### Calculated mean nearest-neighbour distance, shear modulus and density of crystals that contain calcium

Given: the mean nearest-neighbour distance, shear modulus and density of 6 crystals that contain calcium, as calculated with r2SCAN+D3(BJ) in VASP.

```
crystal	structure	mean nearest-neighbour distance (Å)	shear modulus (GPa)	density (g/cm³)
CaSnO3	cubic perovskite	2.1707	95.8	5.33
BaCaSn2O6	Fm-3m	2.2020	103.3	6.30
CaH2	fluorite	2.3306	33.9	1.79
CaO	rock salt	2.3939	84.9	3.39
SrCaH4	P4/mmm	2.4025	29.5	2.47
Ca2Si	antifluorite	3.0846	28.7	1.99
```

The highest shear modulus belongs to BaCaSn2O6, at 103.3 GPa, and the lowest shear modulus to Ca2Si, at 28.7 GPa. As a tendency, the mean nearest-neighbour distance is smaller where the shear modulus is higher. BaCaSn2O6 and CaSnO3 go against it. Although the shear modulus of BaCaSn2O6 (103.3 GPa) is higher than that of CaSnO3 (95.8 GPa), its mean nearest-neighbour distance (2.2020 Å) is larger than the 2.1707 Å of CaSnO3. Averaged over the 3 crystals that contain oxygen, the shear modulus is 94.7 GPa, against 30.7 GPa for the others.